Calculations with LDA in GPAW 26.7.0 were performed for 16 films that contain germanium, and the resulting electron affinity and ionisation energy are collected in the table below. Relaxation of the crystal structures had been carried out with PBE in advance.

<table>
<tr><th>crystal</th><th>crystal structure</th><th>film</th><th>electron affinity (eV)</th><th>ionisation energy (eV)</th></tr>
<tr><td>GeSnO4(010)</td><td>Pmn2_1</td><td>9.3 Å</td><td>7.0</td><td>8.349</td></tr>
<tr><td>GeO2(0001)</td><td>P3_221</td><td>7.7 Å</td><td>6.0</td><td>8.516</td></tr>
<tr><td>Ge2N2O(010)</td><td>Cmc2_1</td><td>11.7 Å</td><td>5.3</td><td>6.939</td></tr>
<tr><td>BeGeAsP(11-20)</td><td>R3m</td><td>9.5 Å</td><td>5.2</td><td>5.282</td></tr>
<tr><td>ZnGeP2(110)</td><td>I-42d</td><td>7.8 Å</td><td>4.9</td><td>5.520</td></tr>
<tr><td>Sr3Cd3Ge3Te8S4(100)</td><td>–</td><td>13 Å, S at the surface</td><td>4.8</td><td>5.574</td></tr>
<tr><td>Li2WGeO6(11-20)</td><td>R-3</td><td>10.1 Å</td><td>4.8</td><td>6.885</td></tr>
<tr><td>SnGeSiC(11-20)</td><td>P3m1</td><td>7.5 Å</td><td>4.7</td><td>4.787</td></tr>
<tr><td>GeSn(110)</td><td>zinc blende</td><td>11.0 Å, H-capped</td><td>4.4</td><td>4.605</td></tr>
<tr><td>Ge2Sn2Te3Se(010)</td><td>Cm</td><td>10.8 Å</td><td>4.4</td><td>4.964</td></tr>
<tr><td>TiPtSiGe(100)</td><td>Pmn2_1</td><td>3.7 Å</td><td>4.3</td><td>4.383</td></tr>
<tr><td>Ge4H(0001)</td><td>–</td><td>13 Å, H-capped, H at the surface</td><td>4.3</td><td>4.319</td></tr>
<tr><td>GeTe(001)</td><td>Pnma</td><td>6.4 Å</td><td>4.2</td><td>4.986</td></tr>
<tr><td>GeSnSb2Te5(010)</td><td>Cm</td><td>6.2 Å</td><td>3.9</td><td>4.659</td></tr>
<tr><td>SiGe4Sn(11-20)</td><td>P3m1</td><td>4.1 Å, H-capped</td><td>3.3</td><td>4.991</td></tr>
<tr><td>MgGeO3(0001)</td><td>R-3</td><td>4.6 Å</td><td>2.2</td><td>5.428</td></tr>
</table>

GeO2(0001) is found to have the highest ionisation energy in the table (8.516 eV), while Ge4H(0001) has the lowest (4.319 eV). For most entries, a larger electron affinity is accompanied by a higher ionisation energy.

GeSn(110) and MgGeO3(0001) run against this tendency. Although GeSn(110) has the larger electron affinity (4.4 eV, compared with 2.2 eV for MgGeO3(0001)), its ionisation energy of 4.605 eV is lower than the 5.428 eV of MgGeO3(0001). Averaged over the 5 crystals that contain oxygen, the ionisation energy is 7.223 eV, and averaged over the others, 4.915 eV.